Listed: 15 films with (001) faces, with their mean nearest-neighbour distance and minimum direct gap from r2SCAN calculations in VASP 6.6.1.

```
crystal,crystal structure,film,mean nearest-neighbour distance (Å),minimum direct gap (eV)
Sr2PdO3(001),Immm,6.4 Å,2.2139,0.76
PbSe(001),rock salt,9.2 Å,2.9878,1.08
Cs2Se(001),Pnma,5.3 Å,3.4553,1.67
AlSiP3(001),Pnma,6.1 Å,2.2628,1.71
InCl(001),Cmcm,11.2 Å,2.8011,2.13
InAs(001),Pa-3,3.7 Å,2.5942,2.14
BaSe(001),rock salt,6.7 Å,3.2104,2.58
HfSnO4(001),P2_1/m,13.6 Å,2.0527,2.78
CsAgCl2(001),Cmcm,11.1 Å,2.7925,3.27
SiGeO4(001),P2_1,21.1 Å,1.6465,3.50
HfTiO4(001),C2/m,6.5 Å,1.8929,3.87
MgO(001),rock salt,8.3 Å,2.0896,4.25
HfO2(001),Pnma,9.8 Å,2.0415,4.43
LaNbO4(001),I4_1/a,8.8 Å,1.9546,4.44
NaBrO3(001),P2_13,13.3 Å,1.8046,4.99
```

Crystals with a larger minimum direct gap mostly have a smaller mean nearest-neighbour distance. This does not hold for BaSe(001) and Sr2PdO3(001). The minimum direct gap of BaSe(001), 2.58 eV, exceeds the 0.76 eV of Sr2PdO3(001), but the mean nearest-neighbour distance of BaSe(001) is larger: 3.2104 Å against 2.2139 Å.